Crystals that contain scandium: Debye temperature, Young's modulus, mean nearest-neighbour distance and band gap

The table lists Debye temperature, Young's modulus, mean nearest-neighbour distance and band gap for 20 crystals that contain scandium. All values were calculated with PBE in VASP.

```
crystal	elastic Debye temperature (K)	Young's modulus (GPa)	mean nearest-neighbour distance (Å)	band gap (eV)
MgSc (CsCl type)	400	73.87	3.12	0.0
CsScPBr (R3m)	213	40.70	2.93	1.8
LiSc2Ga2 (P4/mbm)	362	87.93	2.73	0.0
ScAgS2 (R3m)	285	63.37	2.52	1.2
Sc3AlN (Pm-3m)	640	204.40	2.39	0.0
Y2ScInN4 (Cm)	551	238.40	2.32	1.0
YSc5N6 (C2/m)	806	344.58	2.24	0.0
YSc2AlN4 (P2/m)	756	308.19	2.23	0.3
Sc2GaInN4 (Cmmm)	647	287.29	2.21	0.4
ScZrRu6C2 (P4/mmm)	563	385.12	2.21	0.0
Sc3GaN4 (P4/mmm)	791	338.62	2.19	0.3
ScInO3 (R32)	502	177.09	2.12	2.8
ScGaBi2O6 (R3)	325	110.01	2.07	3.0
ScAlGaN3 (I4mm)	812	348.51	2.04	0.8
LaYScAlO6 (R3)	564	210.94	2.03	4.5
ScNbO4 (Cmmm)	639	232.31	2.01	2.1
ScAlO3 (R32)	777	257.49	1.97	4.4
ScAlGa2N4 (P-42m)	585	194.23	1.96	2.4
ScAsO4 (I-4)	222	20.14	1.75	4.5
LiScCoH5 (P4/nmm)	580	88.43	1.72	0.2
```

ScAlGaN3 has the highest Debye temperature in the table, 812 K. CsScPBr has the lowest, 213 K. Crystals with a higher Young's modulus mostly have a higher Debye temperature as well. ScZrRu6C2 and ScAlO3 go against this. ScZrRu6C2 has the higher Young's modulus (385.12 GPa against 257.49 GPa), yet its Debye temperature is lower: 563 K against 777 K. The same break shows for Y2ScInN4 against ScAlGa2N4. With the higher Young's modulus, 238.40 GPa against 194.23 GPa, Y2ScInN4 still has a Debye temperature that is lower, 551 K against 585 K. Averaged over the 8 crystals that contain nitrogen, the Debye temperature comes to 698 K. Over the others it comes to 453 K.

Calculations of this kind do not show whether all these crystals can be made. Some exist only on paper.